### Overview of mean nearest-neighbour distances in crystals that contain zirconium

For 14 crystals that contain zirconium, the table gives the mean nearest-neighbour distances calculated with SevenNet-0 in SevenNet. Unlike the other columns, the mean atomic mass comes directly from the formula.

\begin{tabular}{lrrr}
\hline
crystal & structure & mean nearest-neighbour distance (Å) & mean atomic mass (u) \\
\hline
ZrHfO4 & C2 & 1.9635 & 56 \\
ZrHf2GeO8 & Amm2 & 1.9670 & 54 \\
ZrTiO4 & Pmma & 2.0028 & 34 \\
Zr3N2O3 & Cmcm & 2.1286 & 44 \\
Sr4ZrHf3O12 & P4/m & 2.1951 & 58 \\
K2La2ZrSn3O12 & I4mm & 2.2104 & 50 \\
ZrHf2TiN4 & C2/m & 2.2190 & 69 \\
ZrMoN2 & Pmm2 & 2.2279 & 54 \\
ZrNbPb2O6 & P4/mmm & 2.2291 & 69 \\
CaZrSnPbO6 & F-43m & 2.2304 & 55 \\
ZrS & P4/nmm & 2.5805 & 62 \\
ZrPtSi & P4\_2/mmc & 2.6921 & 105 \\
BaSrZr2S6 & P-6m2 & 2.7411 & 60 \\
ZrZn3 & Cu3Au type & 2.8770 & 72 \\
\hline
\end{tabular}

Mean nearest-neighbour distance ranges from 1.9635 Å for ZrHfO4 to 2.8770 Å for ZrZn3. The table shows a tendency for a higher mean atomic mass to go along with a larger mean nearest-neighbour distance. ZrHfO4 and K2La2ZrSn3O12 go against this tendency. The mean atomic mass of ZrHfO4 is higher (56 u against 50 u), but its mean nearest-neighbour distance is smaller (1.9635 Å against 2.2104 Å).